Basal-plane product of resistivity and mean free path, density and c-axis phonon-limited resistivity at 300 K of crystals of space group R-3m

Calculated with r2SCAN in the unnamed code: basal-plane product of resistivity and mean free path, density and c-axis phonon-limited resistivity at 300 K for 9 crystals of space group R-3m.

| crystal | basal-plane product of resistivity and mean free path (×10⁻¹⁶ Ω m²) | density (g/cm³) | c-axis phonon-limited resistivity at 300 K (μΩ cm) |
|---|---|---|---|
| Pd | 3.99 | 11.8 | 24 |
| Cu | 6.71 | 9.2 | 2 |
| ZrAlC2 | 7.60 | 5.1 | 25 |
| V3Mo2 | 7.83 | 8.1 | 13 |
| LuZrN2 | 11.17 | 9.7 | 14 |
| Ti2AlC | 12.79 | 4.0 | 51 |
| Hf2GaC | 13.05 | 11.3 | 45 |
| Hf2AlC | 13.77 | 9.9 | 59 |
| Hf2InC | 14.79 | 11.4 | 44 |

Basal-plane product of resistivity and mean free path is largest for Hf2InC (14.79 ×10⁻¹⁶ Ω m²) and smallest for Pd (3.99 ×10⁻¹⁶ Ω m²). Basal-plane product of resistivity and mean free path tends to be larger where c-axis phonon-limited resistivity at 300 K is higher. One exception: the c-axis phonon-limited resistivity at 300 K of Pd is higher than that of V3Mo2, 24 μΩ cm against 13 μΩ cm, yet its basal-plane product of resistivity and mean free path, 3.99 ×10⁻¹⁶ Ω m², is smaller than 7.83 ×10⁻¹⁶ Ω m².